# Exercise: volume per atom, minimum optical phonon frequency, formation energy and density for crystals of space group P3m1 that contain oxygen

This exercise uses 14 crystals of space group P3m1 that contain oxygen. Their volume per atom, minimum optical phonon frequency, formation energy and density come from calculations with SevenNet-l3i5 in SevenNet 0.13.0.

```
crystal    volume per atom (Å³)  min. optical phonon at Γ (cm⁻¹)  formation energy (eV/atom)  density (g/cm³)
SiGeSn4O8                16.854                             -178                     -1.4296             4.95
La5AlO9                  15.471                             -250                     -3.1493             6.19
LaYO3                    15.305                              109                     -3.4397             5.98
LaLuO3                   14.741                               89                     -3.4726             8.15
La2YScO6                 14.566                               51                     -3.3612             5.79
Ce2LuYO6                 14.453                               58                     -3.3909             7.35
LaScO3                   14.245                              118                     -3.3398             5.41
YScBi2O6                 14.196                               45                     -2.2395             7.58
LaY2TiO6                 13.513                               53                     -3.1728             5.66
YAlO3                    12.612                              131                     -2.9843             4.32
Zn5CuO6                  12.307                               40                     -1.2508             5.47
LuScO3                   12.004                              138                     -3.5150             7.41
LuScAl2O6                11.918                               43                     -3.1071             5.15
Cu4SiGeO8                10.983                             -142                     -1.0927             5.21
```

As a rule, the formation energy is lower in the crystals whose minimum optical phonon frequency is higher. The rule is not strict. The trend has exceptions. One is YAlO3. Its minimum optical phonon frequency is 131 cm⁻¹, above the 51 cm⁻¹ of La2YScO6. But its formation energy, -2.9843 eV/atom, is higher than the -3.3612 eV/atom of La2YScO6. YScBi2O6 and La5AlO9 give a second exception. YScBi2O6 has the higher minimum optical phonon frequency, 45 cm⁻¹ against -250 cm⁻¹. Yet its formation energy is higher, at -2.2395 eV/atom against -3.1493 eV/atom for La5AlO9. A minus sign in the frequency column marks an imaginary frequency. The table contains at least one such entry. This tells us that the structure is not stable in this form.